## A table of distance to the site's neighbours and substitution energy for point defects in crystals that contain germanium

The distance to the site's neighbours and substitution energy in this table came from PBEsol calculations run in the unnamed plane-wave code, one for each of the 7 point defects in crystals that contain germanium.

```
crystal,crystal structure,defect,mean distance to neighbours (Å),substitution energy (eV)
Si5Ge,P-3m1,"In-doped, cell of 48 atoms",2.51,1.166
MnAlGe,P4/nmm,"In-doped, cell of 24 atoms",2.70,0.964
Hf2V2SiGe,P4mm,"Zr-doped, cell of 24 atoms",2.67,0.463
SiGe6Sn,P3m1,"Al-doped, cell of 32 atoms",2.46,-0.194
Ge2SnO6,C2/c,"Bi-doped, cell of 36 atoms",2.25,2.433
SiGe,Cm,"Bi-doped, −1% biaxial strain in the (10-10) plane, cell of 54 atoms",2.64,1.516
Si4Ge,R-3m,"Sb-doped, cell of 40 atoms",2.57,0.900
```

Between distance to the site's neighbours and substitution energy we found no clear relation in this table. For distance to the site's neighbours, the range ran from 2.25 Å for Bi-doped Ge2SnO6 up to 2.70 Å for In-doped MnAlGe. All defects were taken as neutral, with energies referred to atoms exchanged with the pure elements.